## Calculated effective electron mass and mean nearest-neighbour distance of crystals that contain magnesium

We computed the effective electron mass and mean nearest-neighbour distance of 6 crystals that contain magnesium at the PBEsol+U level in the unnamed plane-wave code, and the table gathers the values.

```
crystal             electron mass (mₑ)  mean nearest-neighbour distance (Å)
Mg3Zn2CdSe6 (P31m)                0.13                                2.500
MgTi2GeO6 (R3)                    2.30                                1.944
Mg3Zn2CdO6 (P31m)                 0.24                                1.992
MgTiGeSnO6 (R3)                   0.68                                1.996
MgGeSn2O6 (R3)                    0.80                                2.073
MgZnSe2 (P3m1)                    0.13                                2.477
```

Crystals with a larger effective electron mass tend to have a smaller mean nearest-neighbour distance, though not necessarily without exceptions. Compare MgGeSn2O6 and Mg3Zn2CdO6. MgGeSn2O6 has the larger effective electron mass, 0.80 mₑ against 0.24 mₑ, yet the mean nearest-neighbour distance of MgGeSn2O6, at 2.073 Å, is larger than the 1.992 Å of Mg3Zn2CdO6. Splitting the table, we find a mean effective electron mass of 1.26 mₑ for the 3 crystals that contain germanium and of 0.17 mₑ for all others.